### Calculated densities of states near the Fermi level of crystals that contain scandium

For this report I calculated the densities of states near the Fermi level of 13 crystals that contain scandium with PBEsol, using GPAW 26.7.0, and the results are collected in the table. Before these calculations, I had relaxed the crystal structures with PBE. The column with the mean atomic mass only depends on the formula, so it is not a calculated result.

| crystal | structure | mean atomic mass (u) | DOS within 0.2 eV of the Fermi level (states/eV per atom) |
|---|---|---|---|
| Li2ScTaIr4 | R-3m | 126.1 | 0.449 |
| Sc2TaNbSe6 | R3 | 83.8 | 0.508 |
| Li2ScTaRh4 | R-3m | 81.4 | 0.460 |
| ScAg | CsCl type | 76.4 | 0.867 |
| Sc3V3Tl2C2 | P-4m2 | 72.0 | 0.588 |
| Li2ScTaSe4 | P2/m | 69.5 | 0.415 |
| Sc2Ni2Sn | P4/mbm | 65.2 | 0.705 |
| Li2ScTaCo4 | R-3m | 59.4 | 0.773 |
| ScNi5 | P6/mmm | 56.4 | 1.019 |
| BaSc2ZrS4 | C2/m | 55.8 | 0.399 |
| ScGaGeS4 | I-4m2 | 45.1 | 0.192 |
| RbScCuN2 | P-4m2 | 44.4 | 0.609 |
| ScN | rock salt | 29.5 | 0.025 |

Comparing the density of states near the Fermi level with the mean atomic mass, I did not see a consistent pattern in these crystals. For Li2ScTaCo4 0.773 states/eV per atom, Li2ScTaRh4 0.460 states/eV per atom, Li2ScTaIr4 0.449 states/eV per atom, where only one element changes down a group, I found that the density of states near the Fermi level goes down with each step.